### The effective electron mass and density of crystals that contain aluminium

This section records the effective electron mass and density calculated for 7 crystals that contain aluminium. All values came from PBE calculations carried out in VASP. Whether every one of these crystals could be synthesised was not addressed by the calculations. Some were known only as hypothetical structures.

\begin{tabular}{lrr}
\hline
crystal & electron mass (mₑ) & density (g/cm³) \\
\hline
Sr2Al3InS8 (Pm) & 1.3 & 3.00 \\
Li2AlGaO4 (C222\_1) & 0.5 & 3.25 \\
Al6AsPN4 (Cm) & 0.4 & 3.30 \\
AlB2SbP2 (P3m1) & 0.4 & 3.78 \\
Al5Ga2BN8 (P3m1) & 0.3 & 3.98 \\
AlGaIn3P5 (Cm) & 0.1 & 4.12 \\
AlBSbAs (R3m) & 0.3 & 4.51 \\
\hline
\end{tabular}

The effective electron mass ranged from 0.1 mₑ for AlGaIn3P5 to 1.3 mₑ for Sr2Al3InS8. The table showed a tendency for the effective electron mass to be smaller in crystals where the density was higher. One exception was AlBSbAs, whose density of 4.51 g/cm³ was higher than the 4.12 g/cm³ of AlGaIn3P5, while its effective electron mass, 0.3 mₑ, was larger than that of AlGaIn3P5, 0.1 mₑ.